The table below lists the lattice parameter a and elastic constant C11 of 10 crystals with the Heusler structure, all calculated with MACE-MPA-0 in MACE.

```
crystal  a (Å)  C11 (GPa)
TaAlFe2   5.91     398.38
NbAlFe2   5.93     373.55
VAlFe2    5.73     365.00
TiNbMo2   6.42     316.98
AlNi2W    5.91     205.60
MnInCo2   6.02     180.97
LuMgHg2   7.10      79.05
Lu2MgIn   7.40      67.84
LiMg2Zn   6.61      47.42
LiMg2Hg   6.78      46.65
```

The elastic constant C11 ranges from 46.65 GPa for LiMg2Hg to 398.38 GPa for TaAlFe2. On the whole, the lattice parameter a is smaller where the elastic constant C11 is higher. The trend does not hold for LuMgHg2 and LiMg2Zn. With 79.05 GPa, LuMgHg2 has the higher elastic constant C11 (against 47.42 GPa for LiMg2Zn), but its lattice parameter a is larger: 7.10 Å against 6.61 Å. Among the entries, 4 crystals contain magnesium. Their elastic constant C11 averages 60.24 GPa, while the others average 306.75 GPa. Only one element differs between the members of the series VAlFe2 365.00 GPa, NbAlFe2 373.55 GPa, TaAlFe2 398.38 GPa, moving down a group, and the elastic constant C11 increases throughout.